We calculated the density and volume per atom for 17 crystals that contain tellurium, using PET-OMat-S in UPET, and collected the results in the table that follows. The mean atomic mass isn't a result of the calculations. It follows directly from the formula.

| crystal | density (g/cm³) | mean atomic mass (u) | volume per atom (Å³) |
|---|---|---|---|
| Cd6Te2SeS3 (P3m1) | 5.097 | 92.1 | 29.996 |
| MgZnTe2 (Cm) | 4.472 | 86.2 | 32.019 |
| CaGa2Te4 (Cccm) | 5.072 | 98.6 | 32.268 |
| La2TeO2 (I4/mmm) | 6.424 | 87.5 | 22.614 |
| ScNbGe2Te2 (P4mm) | 7.059 | 89.7 | 21.105 |
| NiPdTe2Se2 (P2) | 7.272 | 96.4 | 22.007 |
| Na2Te (antifluorite) | 2.921 | 57.9 | 32.890 |
| Hg4SnTeSe4 (R3m) | 8.693 | 136.5 | 26.067 |
| PtPb3TeSe3 (P4/mmm) | 8.814 | 147.6 | 27.817 |
| Mg2Zn2Cd4Te5Se3 (Pm) | 4.949 | 94.0 | 31.540 |
| Sm2TeS2 (P-3m1) | 5.795 | 98.5 | 28.222 |
| CdPbTeS (P4/mmm) | 6.904 | 119.8 | 28.818 |
| ZnCdTeSe (P3m1) | 5.369 | 96.1 | 29.719 |
| Ti3Te4 (C2/m) | 6.348 | 93.4 | 24.441 |
| MgZnTeSe (Pmm2) | 4.310 | 74.1 | 28.533 |
| Sc6NiTe2 (P-62m) | 4.939 | 64.8 | 21.800 |
| Ge2SnTe3 (I4/mmm) | 6.148 | 107.8 | 29.115 |

Looking across the table, a higher mean atomic mass tends to come with a higher density. Compare CaGa2Te4 with ScNbGe2Te2. The mean atomic mass is higher for CaGa2Te4 (98.6 u against 89.7 u), but the density of CaGa2Te4 is lower (5.072 g/cm³ against 7.059 g/cm³). CaGa2Te4 is less dense than ScNbGe2Te2 even though its atoms are heavier, and the reason is that they take up more room, with a volume per atom of 32.268 Å³ against 21.105 Å³.